### Densities of states near the Fermi level of crystals of space group Immm

Calculations with LAK in VASP gave densities of states near the Fermi level for 8 crystals of space group Immm, as tabulated below. All structures had been relaxed with r2SCAN before these calculations. The mean atomic mass is not a calculated result. It follows from the formula.

```
crystal,mean atomic mass (u),DOS within 0.2 eV of the Fermi level (states/eV per atom)
NbV3SiC3,39,0.655
Ti3V2N5,32,0.636
Ti2NbN3,38,0.401
KNi2Sb2P2,66,0.400
Zr3V2N5,45,0.370
Hf3V2N5,71,0.328
GaIn2Se3,89,0.281
GaIn2S3,66,0.254
```

Crystals with a higher mean atomic mass mostly have a lower density of states near the Fermi level. Compare Hf3V2N5 and GaIn2S3: Hf3V2N5 has the higher mean atomic mass (71 u, 66 u), yet its density of states near the Fermi level of 0.328 states/eV per atom is higher than that of GaIn2S3, 0.254 states/eV per atom. The highest density of states near the Fermi level in the table belongs to NbV3SiC3 at 0.655 states/eV per atom, the lowest to GaIn2S3 at 0.254 states/eV per atom. The 4 entries that contain vanadium have an average density of states near the Fermi level of 0.497 states/eV per atom, compared with 0.334 states/eV per atom for all other entries.